The lattice parameter b, lattice parameter a and band gap of 6 crystals of space group Pmn2_1 that contain arsenic were computed at the rev-vdW-DF2 level with CP2K 2026.2. The table below collects the results.

| crystal | b (Å) | a (Å) | band gap (eV) |
|---|---|---|---|
| RuAsP | 6.11 | 2.959 | 0.3 |
| InPt2As | 6.35 | 3.779 | 0.0 |
| Al2AsP | 7.95 | 3.969 | 1.5 |
| Ga2AsP | 7.97 | 3.982 | 0.6 |
| Ga2AsBr | 6.12 | 4.038 | 0.7 |
| In2AsP | 8.61 | 4.293 | 0.0 |

In2AsP had the largest lattice parameter a in the table (4.293 Å), and RuAsP had the smallest lattice parameter a (2.959 Å). As a tendency, the lattice parameter b was larger for crystals with a larger lattice parameter a.

Ga2AsBr was an exception when compared with Al2AsP. Its lattice parameter a was larger, 4.038 Å against 3.969 Å, and yet its lattice parameter b was smaller, 6.12 Å against 7.95 Å. For Al2AsP 3.969 Å, Ga2AsP 3.982 Å, In2AsP 4.293 Å, in which one element moved down its group, the lattice parameter a went up at every step.